## Table of density and maximum zone-centre phonon frequency without LO shift for crystals that contain germanium

Using SevenNet-l3i5+D3(BJ) as implemented in SevenNet 0.13.0, the density and maximum zone-centre phonon frequency without LO shift were computed for 16 crystals that contain germanium. The table summarizes these values. Calculations of this kind do not show whether all of these crystals can be made, and some of them exist only on paper.

| crystal | structure | density (g/cm³) | max. phonon at Γ, no LO shift (cm⁻¹) |
|---|---|---|---|
| K2Na2GeSe4 | Fddd | 3.2 | 276 |
| CdGeCl6 | R3 | 3.3 | 303 |
| K2Li2GeSe4 | Fddd | 3.4 | 416 |
| Na2GeO2 | P2_12_12_1 | 3.4 | 675 |
| Y2SiGeO7 | Cm | 4.3 | 992 |
| Mg2TiGeO6 | R3 | 4.4 | 693 |
| Ge2SeS3 | P3m1 | 4.4 | 342 |
| GeSeS | P3m1 | 5.0 | 323 |
| In2SiGeO7 | Cm | 5.3 | 1043 |
| Ge3As4 | I-43d | 5.6 | 234 |
| Ge5SnN8 | I-4 | 5.9 | 834 |
| HfSi2GeO8 | I-4m2 | 5.9 | 1068 |
| SiGeSn2O8 | I-4 | 6.3 | 844 |
| Cd2GeSnO6 | R3 | 7.3 | 695 |
| Zr2NiPtGe2 | P-4m2 | 8.9 | 237 |
| Hf2NiPtGe2 | P-4m2 | 11.8 | 245 |

The values of density span the interval between K2Na2GeSe4, at 3.2 g/cm³, and Hf2NiPtGe2, at 11.8 g/cm³. In this table, the maximum zone-centre phonon frequency without LO shift and the density show no clear relation to each other. Grouping the table shows a difference in density: a mean of 4.0 g/cm³ for the 4 crystals that contain selenium, and 6.0 g/cm³ for the rest.